## Density of states near the Fermi level and work function of films with (010) faces

The table lists density of states near the Fermi level and work function for 14 films with (010) faces. All values were calculated with r2SCAN+rVV10 in VASP. All crystal structures had been relaxed with PBE before these calculations.

| crystal | crystal structure | film | DOS within 0.2 eV of the Fermi level (states/eV per atom) | work function (eV) |
|---|---|---|---|---|
| V3Ga(010) | Cmmm | 6.2 Å | 1.1 | 4.71 |
| ZrHfH4(010) | C2/m | 3.5 Å | 0.4 | 2.75 |
| ZrTi5N6(010) | C2/m | 13.7 Å | 0.4 | 3.18 |
| NiPtGe2(010) | Pmc2_1 | 12.1 Å | 0.5 | 4.82 |
| TiAlAs(010) | Fdd2 | 6.7 Å | 0.8 | 3.99 |
| CuSe2(010) | Pnnm | 9.3 Å | 0.5 | 5.33 |
| Hf4CN(010) | Cmmm | 7.6 Å | 0.7 | 3.58 |
| TaW2CN2(010) | Amm2 | 17.6 Å | 0.3 | 4.82 |
| Hf2TiN3(010) | Immm | 8.9 Å | 0.5 | 2.24 |
| Cu2GeSe3(010) | Imm2 | 5.9 Å | 0.2 | 5.02 |
| TaVH(010) | Fdd2 | 6.8 Å | 0.7 | 4.53 |
| PtSi(010) | Pnma | 3.6 Å | 0.6 | 5.24 |
| TiMo2(010) | Fmmm | 6.9 Å | 1.3 | 4.79 |
| NbWSi4(010) | Cmmm | 4.0 Å | 1.0 | 4.54 |

No crystal in the table exceeds CuSe2(010) in work function, at 5.33 eV. None falls below Hf2TiN3(010), at 2.24 eV. The density of states near the Fermi level does not follow the work function in any clear way. In work function, NiPtGe2(010) and TiMo2(010) are close, at 4.82 eV and 4.79 eV. In density of states near the Fermi level they are far apart, at 0.5 states/eV per atom and 1.3 states/eV per atom.